Computed electronic permittivity, mean nearest-neighbour distance, Debye temperature and bulk modulus for crystals of space group P2_1/m that contain oxygen

The following table gives electronic permittivity, mean nearest-neighbour distance, Debye temperature and bulk modulus for 7 crystals of space group P2_1/m that contain oxygen. The values were obtained from PBEsol calculations performed with VASP.

```
crystal,electronic relative permittivity,mean nearest-neighbour distance (Å),elastic Debye temperature (K),bulk modulus (GPa)
NaHO,2.44,1.4188,403.60,30.4
Li2H4BrClO2,2.90,1.4416,381.00,28.5
LuScO3,4.64,2.0847,369.41,149.3
LuYO3,4.44,2.1965,353.30,158.7
TiSnO3,6.17,1.8970,323.72,45.5
SrTeO3,4.69,2.0345,268.86,56.1
NaClO3,2.46,1.6891,227.74,24.6
```

The largest mean nearest-neighbour distance in the table belongs to LuYO3 (2.1965 Å). The smallest belongs to NaHO (1.4188 Å). Crystals with a higher bulk modulus tend to have a larger mean nearest-neighbour distance as well. The tendency does not hold for NaHO compared with NaClO3. Although the bulk modulus of NaHO is higher, 30.4 GPa as opposed to 24.6 GPa, its mean nearest-neighbour distance of 1.4188 Å is smaller than the 1.6891 Å of NaClO3.